For 10 films with (100) faces, PBEsol calculations in Quantum ESPRESSO yield the mean nearest-neighbour distance and density of states near the Fermi level shown in the table.

<table>
<tr><th>crystal</th><th>crystal structure</th><th>film</th><th>mean nearest-neighbour distance (Å)</th><th>DOS within 0.2 eV of the Fermi level (states/eV per atom)</th></tr>
<tr><td>TiIrO4(100)</td><td>Cmmm</td><td>12.8 Å</td><td>1.917</td><td>0.5</td></tr>
<tr><td>Nb2Al3W3(100)</td><td>–</td><td>8 Å, W at the surface</td><td>2.691</td><td>0.8</td></tr>
<tr><td>TiVO4(100)</td><td>P-42_1m</td><td>4.6 Å</td><td>1.793</td><td>0.4</td></tr>
<tr><td>Ca3Hg2(100)</td><td>P4/mbm</td><td>8.4 Å</td><td>3.087</td><td>0.7</td></tr>
<tr><td>Ta2W2CN3(100)</td><td>Imm2</td><td>4.4 Å</td><td>2.068</td><td>0.7</td></tr>
<tr><td>Zr3Cu2Rh(100)</td><td>Cmmm</td><td>6.8 Å</td><td>2.698</td><td>1.3</td></tr>
<tr><td>TiSi(100)</td><td>Pnma</td><td>9.7 Å</td><td>2.441</td><td>0.6</td></tr>
<tr><td>TiCd(100)</td><td>P4/nmm</td><td>5.7 Å</td><td>2.745</td><td>1.2</td></tr>
<tr><td>Hf2TiTaSi4(100)</td><td>–</td><td>7 Å, Ta at the surface</td><td>2.484</td><td>0.6</td></tr>
<tr><td>Mn2Sb(100)</td><td>P4/nmm</td><td>3.9 Å</td><td>2.642</td><td>1.0</td></tr>
</table>

Ca3Hg2(100) has the largest mean nearest-neighbour distance in the table, at 3.087 Å, and TiVO4(100) the smallest, at 1.793 Å. In general, where the mean nearest-neighbour distance is larger, the density of states near the Fermi level is higher too. Ca3Hg2(100) and Mn2Sb(100) go the other way. Ca3Hg2(100) has the larger mean nearest-neighbour distance, 3.087 Å against 2.642 Å, and still its density of states near the Fermi level is lower, 0.7 states/eV per atom against 1.0 states/eV per atom. Similar mean nearest-neighbour distances, 2.691 Å for Nb2Al3W3(100) and 2.698 Å for Zr3Cu2Rh(100), go with distinct densities of states near the Fermi level, 0.8 states/eV per atom and 1.3 states/eV per atom.